Calculated shear modulus, density, Poisson's ratio and Debye temperature for crystals that contain silicon

Listed below are 7 crystals that contain silicon with their shear modulus, density, Poisson's ratio and Debye temperature. All values were calculated with PBEsol in the unnamed code.

```json
[
  {"crystal": "CdCu2SiTe4", "structure": "Aem2", "shear modulus (GPa)": 17.4, "density (g/cm³)": 5.87, "Poisson's ratio": 0.3505, "elastic Debye temperature (K)": 191.2},
  {"crystal": "Ta2SiGe", "structure": "Pmm2", "shear modulus (GPa)": 55.3, "density (g/cm³)": 11.95, "Poisson's ratio": 0.3656, "elastic Debye temperature (K)": 286.0},
  {"crystal": "Th2SiGeO8", "structure": "I-4m2", "shear modulus (GPa)": 56.3, "density (g/cm³)": 6.94, "Poisson's ratio": 0.3511, "elastic Debye temperature (K)": 397.3},
  {"crystal": "HfSiC2", "structure": "P6_3mc", "shear modulus (GPa)": 57.1, "density (g/cm³)": 7.38, "Poisson's ratio": 0.3516, "elastic Debye temperature (K)": 394.8},
  {"crystal": "ZrHfTi2Si8", "structure": "Amm2", "shear modulus (GPa)": 108.4, "density (g/cm³)": 5.44, "Poisson's ratio": 0.1907, "elastic Debye temperature (K)": 594.2},
  {"crystal": "ZrTaCo4Si4", "structure": "Cmmm", "shear modulus (GPa)": 119.3, "density (g/cm³)": 8.08, "Poisson's ratio": 0.2670, "elastic Debye temperature (K)": 544.9},
  {"crystal": "SiGe4Sn3C8", "structure": "Fmm2", "shear modulus (GPa)": 123.0, "density (g/cm³)": 6.11, "Poisson's ratio": 0.2052, "elastic Debye temperature (K)": 625.9}
]
```

The density and the Poisson's ratio broadly rise together: the crystals with a higher density mostly have a higher Poisson's ratio. An exception is seen with ZrTaCo4Si4 and Th2SiGeO8: ZrTaCo4Si4 has the higher density (8.08 g/cm³ against 6.94 g/cm³), yet its Poisson's ratio (0.2670) is lower than that of Th2SiGeO8 (0.3511).